Crystals of four elements: Poisson's ratio and maximum zone-centre phonon frequency without LO shift

For 12 crystals of four elements, the Poisson's ratio and maximum zone-centre phonon frequency without LO shift were calculated in the unnamed code with PBE+D3(BJ). The results are tabulated here.

```
crystal     structure  Poisson's ratio  max. phonon at Γ, no LO shift (cm⁻¹)
ZrHf2TiS8        P2/m             0.21                                337.72
NbW2MoS8         Pmm2             0.22                                440.86
Ti4BrN4Cl3       Fmm2             0.20                                785.78
LuBiS2O        P4/nmm             0.32                                522.14
LaBiI2O2         P4mm             0.24                                436.01
TiPtSe2S2          Pm             0.24                                373.06
ScSbTeSe2         R3m             0.23                                254.62
WMoSe3S        Pmn2_1             0.20                                399.05
BiSbTe2Se         R3m             0.24                                169.28
Mg2SiSnO6          R3             0.26                                692.84
WMoSe2S2           Pm             0.21                                426.29
BiSbN2F2         C2/c             0.26                                659.41
```

No clear relation between the maximum zone-centre phonon frequency without LO shift and the Poisson's ratio is seen in this table. Mean maximum zone-centre phonon frequency without LO shift: 324.46 cm⁻¹ for the 5 crystals that contain selenium, 553.54 cm⁻¹ for the rest. For Ti4BrN4Cl3 the maximum zone-centre phonon frequency without LO shift is 785.78 cm⁻¹, the highest maximum zone-centre phonon frequency without LO shift listed. For BiSbTe2Se it is 169.28 cm⁻¹, the lowest maximum zone-centre phonon frequency without LO shift listed.